We calculated the longitudinal speed of sound and Fermi velocity of 11 crystals that contain cobalt with PBEsol, using VASP, and collected the results in this table.

| crystal | longitudinal speed of sound (km/s) | mean Fermi velocity (×10⁵ m/s) |
|---|---|---|
| CoRh2 (fluorite) | 4.74 | 2.1 |
| Co3Pt (Cu3Au type) | 5.41 | 3.3 |
| Co2RuMo (P4/mmm) | 6.95 | 3.2 |
| HfCoBi (half-Heusler) | 4.25 | 1.4 |
| TiAlCo (I4mm) | 6.75 | 2.3 |
| AlCoCu (P3m1) | 5.74 | 2.6 |
| AlCo2Pt (Pmmm) | 5.33 | 2.3 |
| CoH (rock salt) | 7.06 | 3.5 |
| HfCo2Si (P4/mmm) | 5.34 | 2.9 |
| Al2CoCu (Heusler) | 6.47 | 5.6 |
| NbAlCoCu (P4mm) | 6.16 | 3.6 |

In most cases, the crystals with a higher longitudinal speed of sound also show a higher Fermi velocity. TiAlCo doesn't follow this tendency: its longitudinal speed of sound is higher than that of Co3Pt (6.75 km/s against 5.41 km/s), yet its Fermi velocity is lower (2.3 ×10⁵ m/s against 3.3 ×10⁵ m/s). Co2RuMo and NbAlCoCu also go against the trend. Co2RuMo has the higher longitudinal speed of sound (6.95 km/s against 6.16 km/s), yet its Fermi velocity is lower (3.2 ×10⁵ m/s against 3.6 ×10⁵ m/s).